Table of mean nearest-neighbour distance and band gap for sheets that contain hafnium

The table below covers 7 sheets that contain hafnium. For each one it gives the mean nearest-neighbour distance and band gap as I computed them with vdW-DF-cx in SIESTA.

| crystal | form | mean nearest-neighbour distance (Å) | band gap (eV) |
|---|---|---|---|
| HfTaSe4 | 3 layers | 2.628 | 0.00 |
| HfMoSe4 | single layer | 2.600 | 0.00 |
| ZrHfSe10 | single layer | 2.591 | 0.00 |
| HfSnS4 | single layer | 2.562 | 0.15 |
| ZrHf2S6 | single layer | 2.543 | 1.06 |
| HfS2 | 4 layers | 2.542 | 1.00 |
| HfTiS4 | single layer | 2.458 | 0.60 |

In general, the band gap goes down as the mean nearest-neighbour distance goes up. Where the mean nearest-neighbour distance is larger, the band gap tends to be smaller. I'd point to ZrHf2S6 and HfTiS4 as one exception. The mean nearest-neighbour distance is 2.543 Å for ZrHf2S6 and 2.458 Å for HfTiS4, while the band gap is 1.06 eV for ZrHf2S6 and 0.60 eV for HfTiS4, so the band gap of ZrHf2S6 is larger despite its larger mean nearest-neighbour distance. The mean band gap is 0.70 eV among the 4 crystals that contain sulfur, against 0.00 eV among those that don't.